This entry collects 6 crystals that contain antimony. For each one I list the Fermi velocity and formation energy, calculated in the unnamed plane-wave code at the PBEsol level.

```
crystal   structure  mean Fermi velocity (×10⁵ m/s)  formation energy (eV/atom)
MnNi2Sb     Heusler                           4.563                      -0.103
Mo2SbAs       P-6m2                           4.723                      -0.026
CdSnSb2         R3m                           4.681                       0.044
AlBiSbAs        R3m                           9.684                       0.110
NiCu2Sb     Heusler                           6.644                       0.136
HgGeSb2         R3m                           4.854                       0.161
```

- I see a tendency for the Fermi velocity to be higher where the formation energy is higher.
- One exception is HgGeSb2: its formation energy is higher than that of AlBiSbAs (0.161 eV/atom against 0.110 eV/atom), yet its Fermi velocity is lower (4.854 ×10⁵ m/s against 9.684 ×10⁵ m/s).
- I get the lowest formation energy for MnNi2Sb (-0.103 eV/atom) and the highest formation energy for HgGeSb2 (0.161 eV/atom).